Below are calculated values of the bulk modulus and Debye temperature for 11 crystals of space group C222, obtained with MACE-MPA-0 in MACE 0.3.16. Whether every one of these crystals can actually be made is not something these calculations show, and some are known only on paper.

```
crystal      bulk modulus (GPa)  elastic Debye temperature (K)
Ti2NbSi6                    191                            715
ZrGe2SnO8                   152                            463
Al3P2N                      106                            531
Ti2NbSi4Ge2                 174                            613
Zr2WMoSi8                   177                            546
Zr3HfO8                     156                            349
Ti2VSi4Ge2                  157                            628
GaInSb2                      47                            177
Zr3TiO8                     159                            413
AuPdBi4Sb4                   57                            106
Ti2TaSi4Ge2                 176                            567
```

There is a general tendency for the bulk modulus to be higher where the Debye temperature is higher. A counterexample is Ti2VSi4Ge2, whose Debye temperature (628 K) is higher than that of Zr2WMoSi8 (546 K) but whose bulk modulus (157 GPa) is lower than the value for Zr2WMoSi8 (177 GPa). Ti2NbSi6 stands out with the highest Debye temperature, 715 K, whereas the lowest value, 106 K, is found for AuPdBi4Sb4. The mean Debye temperature is 614 K among the 5 crystals that contain silicon and 340 K among those that do not. Along Ti2VSi4Ge2 628 K, Ti2NbSi4Ge2 613 K, Ti2TaSi4Ge2 567 K, with only one element changing down its group, the Debye temperature goes down each time.